**Crystals that contain aluminium compared by band gaps**

This table covers 12 crystals that contain aluminium. Its columns hold the band gaps, which we obtain from PBE+D3 calculations in VASP. The structures come from an earlier relaxation with PBE. The formula fixes the mean atomic mass, so no calculation enters it. As a rule, PBE+D3 underestimates band gaps compared with measurement. We cannot tell from such calculations whether every crystal here can be made. A few of them exist only on paper.

```json
[
  {"crystal": "AlGa2InSe6 (Cm)", "mean atomic mass (u)": 75.5, "band gap (eV)": 0.463},
  {"crystal": "AlInBiAs (R3m)", "mean atomic mass (u)": 106.4, "band gap (eV)": 0.000},
  {"crystal": "AlGaIn3As3N2 (Cm)", "mean atomic mass (u)": 69.4, "band gap (eV)": 0.000},
  {"crystal": "AlGaIn2Se6 (Cm)", "mean atomic mass (u)": 80.0, "band gap (eV)": 0.509},
  {"crystal": "AlGa2InO6 (Cm)", "mean atomic mass (u)": 37.7, "band gap (eV)": 2.136},
  {"crystal": "Li2AlGaGe2 (P-4m2)", "mean atomic mass (u)": 42.6, "band gap (eV)": 0.000},
  {"crystal": "Al3GaIn4O12 (R3)", "mean atomic mass (u)": 40.1, "band gap (eV)": 2.149},
  {"crystal": "AlGa2InS6 (Cm)", "mean atomic mass (u)": 47.4, "band gap (eV)": 1.012},
  {"crystal": "Al2B2Sb3As (R3m)", "mean atomic mass (u)": 64.5, "band gap (eV)": 0.000},
  {"crystal": "Al3GaO6 (R3)", "mean atomic mass (u)": 24.7, "band gap (eV)": 4.547},
  {"crystal": "Li2AlGaGe2 (Ima2)", "mean atomic mass (u)": 42.6, "band gap (eV)": 0.000},
  {"crystal": "AlGaIn2O6 (R3)", "mean atomic mass (u)": 42.2, "band gap (eV)": 1.968}
]
```

The mean atomic mass and the band gap mostly move in opposite directions in this table. Compare AlGaIn2Se6 and Li2AlGaGe2 (P-4m2). The mean atomic mass of AlGaIn2Se6 is higher, 80.0 u against 42.6 u, but its band gap is larger: 0.509 eV against 0.000 eV. Going down the group in AlGa2InO6 2.136 eV, AlGa2InS6 1.012 eV, AlGa2InSe6 0.463 eV, the band gap decreases every time.